### Effective electron mass, band gap and volume per atom of crystals that contain silicon from calculation

This table gives the effective electron mass, band gap and volume per atom of 8 crystals that contain silicon. Every value was computed with r2SCAN using VASP.

| crystal | electron mass (mₑ) | band gap (eV) | volume per atom (Å³) |
|---|---|---|---|
| Mg3FeSi2O8 (Pmc2_1) | 2.9 | 1.2 | 10.442 |
| La4Zr2SiO12 (R-3) | 2.5 | 4.7 | 12.694 |
| TiSiO4 (I4_1md) | 2.2 | 2.1 | 9.101 |
| Si3SnO8 (P3m1) | 0.8 | 3.9 | 19.338 |
| K2SiF6 (Fm-3m) | 0.6 | 8.6 | 14.312 |
| TiSi4C5 (Imm2) | 0.4 | 1.5 | 10.873 |
| In2Si2O7 (C2/m) | 0.4 | 3.6 | 12.032 |
| Si3GeSnC5 (C222_1) | 0.4 | 1.5 | 11.672 |

At 8.6 eV, the band gap of K2SiF6 is the largest listed. Mg3FeSi2O8 sits at the other end with 1.2 eV. Band gap and volume per atom tend to rise together here: where the band gap is larger, the volume per atom is usually larger too. For TiSiO4 (band gap 2.1 eV, volume per atom 9.101 Å³) and TiSi4C5 (band gap 1.5 eV, volume per atom 10.873 Å³), the tendency fails: the larger band gap belongs to TiSiO4, yet its volume per atom is smaller.